Results for the formation energy, density and bulk modulus of crystals that contain arsenic

The table lists the formation energy, density and bulk modulus of 13 crystals that contain arsenic, calculated with MACE-MPA-0+D3(BJ) in MACE 0.3.16.

| crystal | formation energy (eV/atom) | density (g/cm³) | bulk modulus (GPa) |
|---|---|---|---|
| TiZnAs2S8 (C2) | -0.45 | 3.30 | 28.74 |
| As2Te2Se (R-3m) | -0.06 | 6.09 | 30.11 |
| In4SbAs2P (P3m1) | -0.13 | 5.38 | 55.57 |
| Ga3In2As5 (Cm) | -0.25 | 5.37 | 62.24 |
| In2AsP (Ama2) | -0.18 | 5.12 | 65.63 |
| Al2InSbAs2 (Imm2) | -0.22 | 4.66 | 65.73 |
| AlGa2In3As3P3 (P31c) | -0.24 | 4.72 | 67.18 |
| Ga3B2SbAs4 (R3m) | 0.08 | 5.50 | 67.89 |
| Al6Sb4AsP (C222) | -0.18 | 4.01 | 68.71 |
| Al3Ga3SbAs3P2 (P31m) | -0.37 | 4.25 | 81.58 |
| Al4SbAs2P (P3m1) | -0.34 | 3.64 | 83.67 |
| Al4SbAsP2 (R3m) | -0.37 | 3.38 | 86.48 |
| Al5InAs3P3 (P1) | -0.44 | 3.53 | 91.42 |

Crystals with a higher formation energy mostly showed a higher density as well. The comparison of Al6Sb4AsP with Ga3In2As5 ran counter to this: a formation energy of -0.18 eV/atom against -0.25 eV/atom came with a density of 4.01 g/cm³ against 5.37 g/cm³, so the density of Al6Sb4AsP was lower.